The following table gives calculated values of surface energy and mean nearest-neighbour distance for 15 films that contain tungsten. All calculations used MACE-MPA-0 and were run in MACE 0.3.16.

```
crystal,crystal structure,film,surface energy (J/m²),mean nearest-neighbour distance (Å)
YWO4(010),Cmmm,6.9 Å,0.61,2.0399
FeW2B2(100),Immm,7.9 Å,3.98,2.0774
WMoC2(10-10),P-3m1,10.1 Å,2.79,2.1631
WSi2(001),I4/mmm,3.9 Å,2.22,2.5013
WMoSi4(100),Cmmm,11.2 Å,2.06,2.5486
W3Si4Ge2(001),C2/m,13.5 Å,2.53,2.5604
NbW4(0001),R-3m,4.6 Å,3.72,2.5672
WMo2Si6(001),Immm,14.4 Å,2.64,2.5708
WSiGe(010),Cmcm,16.1 Å,1.67,2.5955
WMoGe4(110),Cmme,8.1 Å,1.58,2.5996
NbWMo(010),Fmm2,4.5 Å,2.56,2.6092
Nb2WMo2(010),Fmm2,4.6 Å,2.42,2.6298
W6Mo(11-20),R-3,6.0 Å,3.46,2.6460
TiW(010),Cmmm,6.8 Å,2.29,2.7075
NbW2(010),Fmmm,9.1 Å,2.96,2.7357
```

Knowing the surface energy of a crystal in this table says little about its mean nearest-neighbour distance. Reading down the mean nearest-neighbour distance column, the largest value is that of NbW2(010), 2.7357 Å, and the smallest value is that of YWO4(010), 2.0399 Å.